For 15 crystals that contain copper, we calculated the volume per atom, formation energy and net spin moment per atom with PBE in VASP, and the results are listed in the table. Calculations of this kind do not show whether all of these crystals can be made. Some of them exist only on paper.

| crystal | structure | volume per atom (Å³) | formation energy (eV/atom) | net moment per atom (μB) |
|---|---|---|---|---|
| Li2Cu3F6 | C2/m | 12.6 | -1.75 | 0.09 |
| Mg2Zn2CdCuO6 | Cm | 12.9 | -1.57 | 0.08 |
| LaAl6Ni4Cu2 | Immm | 14.5 | -0.47 | 0.00 |
| La2Mn3Cu9P7 | Pm | 14.8 | -0.47 | 0.21 |
| BaMnCu9As4 | C2/m | 16.0 | -0.16 | 0.24 |
| Al2FeCu3 | Pnma | 12.8 | -0.14 | 0.00 |
| Ni3Cu7Sn3 | P6_3 | 13.8 | -0.06 | 0.00 |
| BaFe4Cu5Sn4 | I4/mcm | 17.2 | -0.05 | 0.00 |
| Lu6V6AlCu16 | I4/mmm | 15.8 | -0.04 | 0.00 |
| NiCuB | Fdd2 | 10.0 | -0.03 | 0.00 |
| Ni5Cu3 | I4/mmm | 11.2 | 0.04 | 0.23 |
| Co3Cu7Sb3 | P6_3 | 13.9 | 0.12 | 0.05 |
| Zn4Fe3Cu | Im-3m | 12.9 | 0.13 | 0.00 |
| TiCu4W | F-43m | 13.3 | 0.20 | 0.27 |
| MnCuHg2 | P4/mmm | 17.6 | 0.25 | 0.97 |

Knowing the formation energy of a crystal here tells you little about its net spin moment per atom. If we split the table, the 3 crystals that contain manganese average 0.47 μB in net spin moment per atom, and the rest average 0.06 μB.